Table of volume per atom and density for crystals that contain selenium

The volume per atom and density given here for 11 crystals that contain selenium came from PBEsol calculations run in VASP 6.6.1. Unlike the other columns, the mean atomic mass came directly from the formula of each crystal.

```
crystal       structure  volume per atom (Å³)  density (g/cm³)  mean atomic mass (u)
ZrSeS              Imma                 23.88              4.7                  67.4
TiSn3Se4S4          R3m                 23.85              4.9                  70.7
BaTiSe3            P4mm                 24.97              5.6                  84.4
Zn3Te2Se           Immm                 21.26              6.9                  88.4
Na2Sb2Te3Se          Pm                 29.43              5.3                  93.9
In3Sn4SbSe10         Pm                 26.43              6.0                  96.2
GaIn3Te2Se2          C2                 27.78              6.2                 103.4
SrAg4Se2I2       P4/mmm                 29.16              5.9                 103.4
Cd4Te3Se           Pmm2                 32.63              5.8                 113.9
Pd3Bi2Se2          C2/m                 21.34             10.0                 127.9
CdHg4Te4Se         R-3m                 26.32              9.5                 150.4
```

Of all entries, Pd3Bi2Se2 had the highest density, at 10.0 g/cm³, and ZrSeS the lowest, at 4.7 g/cm³. In most pairs of crystals, the one with the higher mean atomic mass also had the higher density. An example that did not follow was Cd4Te3Se against Zn3Te2Se. The mean atomic mass was 113.9 u for Cd4Te3Se and 88.4 u for Zn3Te2Se, yet the density of Cd4Te3Se (5.8 g/cm³) was lower than that of Zn3Te2Se (6.9 g/cm³). Compared with Zn3Te2Se, Cd4Te3Se has heavier atoms yet a lower density. Each atom of Cd4Te3Se occupies 32.63 Å³ on average, against 21.26 Å³ in Zn3Te2Se, and this difference accounts for the result.